**Calculated formation energy and mean nearest-neighbour distance of crystals that contain selenium**

Below are the formation energy and mean nearest-neighbour distance of 11 crystals that contain selenium. The values are results of LDA calculations carried out with CP2K 2026.2. Values of the mean atomic mass follow from the composition and were not obtained from the calculations.

| crystal | mean atomic mass (u) | formation energy (eV/atom) | mean nearest-neighbour distance (Å) |
|---|---|---|---|
| GaSbTeSe2 (P3m1) | 95.41 | −0.243 | 2.76 |
| SnSe2 (Pa-3) | 92.22 | −0.169 | 2.58 |
| Bi2Sb6Te6Se5S (Pm) | 117.05 | −0.194 | 2.91 |
| Zn3InSe3S (P4/mmm) | 72.49 | −0.475 | 2.63 |
| Sb2TeSeS (P2/m) | 96.43 | −0.168 | 2.80 |
| In6Se7 (P2_1/m) | 95.52 | −0.492 | 2.71 |
| Na2Se (antifluorite) | 41.65 | −1.052 | 2.89 |
| Mg4P2Se (P4/mmm) | 34.02 | −0.462 | 2.62 |
| Al6Se7 (P2_1/m) | 54.98 | −0.684 | 2.51 |
| Sb4Te5Se (R-3m) | 120.40 | −0.147 | 3.00 |
| CdSe2 (Pa-3) | 90.12 | −0.309 | 2.51 |

Crystals with a higher mean atomic mass mostly also have a higher formation energy. One exception is In6Se7. Its mean atomic mass is higher than that of CdSe2 (95.52 u against 90.12 u), but its formation energy, −0.492 eV/atom, is lower than that of CdSe2, −0.309 eV/atom. The mean formation energy is −0.188 eV/atom for the 4 crystals that contain tellurium and −0.520 eV/atom for all other crystals in the table.